This table covers 11 films with (010) faces that contain arsenic. It shows electron affinity, ionisation energy and mean nearest-neighbour distance. Each value is a PBE result from the unnamed code.

\begin{tabular}{lrrrrr}
\hline
crystal & crystal structure & film & electron affinity (eV) & ionisation energy (eV) & mean nearest-neighbour distance (Å) \\
\hline
Cs6InAs3(010) & P2\_1/m & 6.5 Å & 1.600 & 1.9 & 3.140 \\
Ca4LiGaAs4(010) & Cm & 4.2 Å & 3.434 & 4.5 & 2.631 \\
In3Sb2As(010) & Imm2 & 20.7 Å & 4.501 & 4.6 & 2.746 \\
GaIn2Sb2As(010) & Cm & 6.7 Å & 4.355 & 4.7 & 2.628 \\
Ga2InAs3(010) & Imm2 & 18.7 Å & 4.408 & 4.9 & 2.508 \\
Nb2AsP(010) & Imm2 & 3.4 Å & 4.779 & 4.9 & 2.451 \\
Ga4SbAs2P(010) & Cm & 8.2 Å & 3.889 & 4.9 & 2.446 \\
CuAsS(010) & Pnma & 5.7 Å & 3.994 & 4.9 & 2.214 \\
Al5Ga5In5As9P6(010) & – & 10 Å, P at the surface & 4.275 & 5.1 & 2.462 \\
AlTlAsP(010) & Pm & 6.2 Å & 4.488 & 5.1 & 2.459 \\
Al2GaAs2P(010) & Cm & 6.0 Å & 4.956 & 5.4 & 2.402 \\
\hline
\end{tabular}

Crystals with a larger mean nearest-neighbour distance mostly have a lower ionisation energy. The trend is not strict. Take Al5Ga5In5As9P6(010) and Ga4SbAs2P(010). Al5Ga5In5As9P6(010) has the larger mean nearest-neighbour distance, 2.462 Å against 2.446 Å. But its ionisation energy is higher, 5.1 eV against 4.9 eV. Look also at AlTlAsP(010) and CuAsS(010). With 2.459 Å, AlTlAsP(010) has the larger mean nearest-neighbour distance of the two, while CuAsS(010) has 2.214 Å. In ionisation energy, though, AlTlAsP(010) comes out higher, with 5.1 eV against 4.9 eV for CuAsS(010). At the top of the range is Cs6InAs3(010), with the largest mean nearest-neighbour distance: 3.140 Å. At the bottom is CuAsS(010), with 2.214 Å.